### Calculated surface energy, ionisation energy and electron affinity of films that contain antimony

Below are the surface energy, ionisation energy and electron affinity of 9 films that contain antimony. The values are results of PBEsol calculations carried out with VASP.

```
crystal           crystal structure    film  surface energy (J/m²)  ionisation energy (eV)  electron affinity (eV)
LuNiSb(110)            half-Heusler   4.4 Å                    1.4                     3.6                    3.41
AlGa2SbAs2(100)               I-4m2   8.2 Å                    0.7                     4.8                    4.11
Al2InSb3(100)                 I-4m2  11.1 Å                    0.6                     4.7                    4.28
Al3GaSb3P(010)                   Cm   4.2 Å                    0.5                     5.2                    3.79
CaGaAgSb2(11-20)               P3m1   6.8 Å                    0.5                     4.1                    3.95
Ga2InSb2P(100)                I-4m2   4.3 Å                    0.4                     4.5                    4.22
KCdSb(100)                   P4/nmm  11.9 Å                    0.4                     3.3                    3.18
GaInSb2(100)                 Pmn2_1   4.4 Å                    0.4                     5.1                    3.78
AlGaInBiSb4(100)                I-4   6.4 Å                    0.3                     4.8                    4.15
```

A clear trend of the surface energy with the ionisation energy is not found for these crystals. For the 6 crystals that contain gallium, the mean surface energy is 0.5 J/m². The rest have a mean of 0.8 J/m². Of all crystals in the table, LuNiSb(110) has the highest surface energy, at 1.4 J/m². AlGaInBiSb4(100) has the lowest, at 0.3 J/m².